This table holds calculated volume per atom and density for 10 crystals of space group R-3c, obtained with MACE-MPA-0 in MACE.

| crystal | volume per atom (Å³) | density (g/cm³) |
|---|---|---|
| SO3 | 8.2 | 4.059 |
| Mg4PdO6 | 11.1 | 4.063 |
| FeBO3 | 9.3 | 4.094 |
| ScMnO3 | 11.0 | 4.475 |
| Ti2O3 | 10.6 | 4.521 |
| Al5Ir | 14.8 | 6.133 |
| LaTiO3 | 12.5 | 6.250 |
| LaVO3 | 12.5 | 6.317 |
| LaCoO3 | 12.0 | 6.823 |
| Ta4Ag2O11 | 12.5 | 8.725 |

The density ranged from 4.059 g/cm³ for SO3 to 8.725 g/cm³ for Ta4Ag2O11. Where the volume per atom was larger, the density was usually higher too. One exception was Al5Ir: its volume per atom was larger than that of LaCoO3 (14.8 Å³ against 12.0 Å³), yet its density was lower (6.133 g/cm³ against 6.823 g/cm³). Mg4PdO6 and Ti2O3 likewise departed from the tendency. With 11.1 Å³, Mg4PdO6 had a larger volume per atom than Ti2O3, which had 10.6 Å³, but the density of Mg4PdO6 (4.063 g/cm³) was lower than that of Ti2O3 (4.521 g/cm³). The density follows from the mean atomic mass (in u) divided by the volume per atom (in Å³), times 1.6605 for g/cm³.